Listed are 15 crystals of two elements with their minimum direct gaps, as calculated with HSEsol in VASP 6.6.1. All structures are those obtained by prior relaxation with r2SCAN. The mean atomic mass follows directly from the composition and is not a result of the calculations.

```
crystal  structure  mean atomic mass (u)  minimum direct gap (eV)
LiO       P6_3/mmc                 11.47                    4.262
ZnO      rock salt                 40.69                    3.863
Ga2O3     P6_3/mmc                 37.49                    3.849
Rb2S3       Cmc2_1                 53.42                    2.444
Cu2O         Pn-3m                 47.70                    2.022
Ga2Se3          Cc                 75.27                    1.999
WN2          P-6m2                 70.62                    1.971
Mg3As2       Pn-3m                 44.55                    1.482
PtSe      P4_2/mmc                137.03                    1.156
Zn3P2     P4_2/nmc                 51.62                    1.122
SiGe         P-6m2                 50.36                    1.102
SiGe3        P-6m2                 61.49                    0.918
IrAs3         Im-3                104.25                    0.754
LaN      rock salt                 76.46                    0.733
Zn3As2    P4_2/nmc                 69.20                    0.543
```

The largest minimum direct gap, 4.262 eV, belongs to LiO, the smallest, 0.543 eV, to Zn3As2. The mean atomic mass broadly runs against the minimum direct gap: crystals whose minimum direct gap is larger mostly have a lower mean atomic mass. Although the minimum direct gap of Ga2Se3 is larger than that of SiGe (1.999 eV against 1.102 eV), its mean atomic mass is higher (75.27 u against 50.36 u). Crystals that contain oxygen, 4 in number, average a minimum direct gap of 3.499 eV, the others 1.293 eV.